Calculated estimated Vickers hardness, Debye temperature, formation energy and mean nearest-neighbour distance of crystals that contain indium

This table gives the estimated Vickers hardness, Debye temperature, formation energy and mean nearest-neighbour distance of 8 crystals that contain indium, as obtained from PET-OMat-S calculations carried out in UPET.

\begin{tabular}{lrrrr}
\hline
crystal & estimated Vickers hardness (GPa) & elastic Debye temperature (K) & formation energy (eV/atom) & mean nearest-neighbour distance (Å) \\
\hline
AlIn2Sb2P (I-4m2) & 3.67 & 239.07 & -0.14 & 2.6635 \\
In3B2As5 (R3m) & 3.91 & 257.82 & 0.19 & 2.3508 \\
Ga2InAs3 (Imm2) & 4.68 & 274.86 & -0.29 & 2.5192 \\
Ga4InAs5 (R3m) & 5.03 & 288.75 & -0.29 & 2.5051 \\
Al2GaIn2P5 (Cm) & 6.10 & 385.86 & -0.42 & 2.4178 \\
Al2InP2N (I-4m2) & 6.61 & 433.10 & -0.48 & 2.2201 \\
Ga5InP6 (P3m1) & 6.71 & 388.12 & -0.37 & 2.3935 \\
In8AsN7 (Fmm2) & 7.06 & 344.18 & 0.08 & 2.2141 \\
\hline
\end{tabular}

Looking down the table, one sees that the Debye temperature mostly runs opposite to the formation energy: crystals with a higher formation energy usually have a lower Debye temperature. In8AsN7 is an exception to this trend: its formation energy is higher than that of Ga2InAs3 (0.08 eV/atom against -0.29 eV/atom), yet its Debye temperature is higher (344.18 K against 274.86 K). The highest formation energy in the table belongs to In3B2As5, with 0.19 eV/atom, and the lowest formation energy to Al2InP2N, with -0.48 eV/atom.